In this experiment the formation energy, effective electron mass and minimum direct gap of 9 crystals of space group P3m1 were computed with PBE, and VASP was used for all runs. The table collects the results.

| crystal | formation energy (eV/atom) | electron mass (mₑ) | minimum direct gap (eV) |
|---|---|---|---|
| Mg3Zn3Cd2O8 | -1.7557 | 0.189 | 0.672 |
| WMoTeO9 | -1.5932 | 0.603 | 1.550 |
| Mg8Te3SeS4 | -1.1472 | 0.237 | 1.694 |
| MgZn2CdSe4 | -0.8009 | 0.101 | 0.895 |
| ZnCd3Se4 | -0.6219 | 0.061 | 0.551 |
| Sc2Ga3InN6 | -0.5365 | 0.270 | 0.937 |
| Cu2BrCl | -0.3566 | 0.176 | 0.451 |
| Al2GaSb3 | -0.1627 | 0.035 | 0.373 |
| CuAuI2 | -0.1302 | 0.068 | 0.298 |

- No crystal here exceeds CuAuI2 in formation energy, which reaches -0.1302 eV/atom, and none falls below Mg3Zn3Cd2O8, which comes to -1.7557 eV/atom.
- Crystals with a larger minimum direct gap tend to have a lower formation energy.
- The minimum direct gap of Mg8Te3SeS4 is larger than that of Mg3Zn3Cd2O8, 1.694 eV compared with 0.672 eV, and still its formation energy is higher: -1.1472 eV/atom for Mg8Te3SeS4, -1.7557 eV/atom for Mg3Zn3Cd2O8.
- If only the 3 crystals that contain magnesium are taken, the mean formation energy is -1.2346 eV/atom. For the crystals that remain it is -0.5668 eV/atom.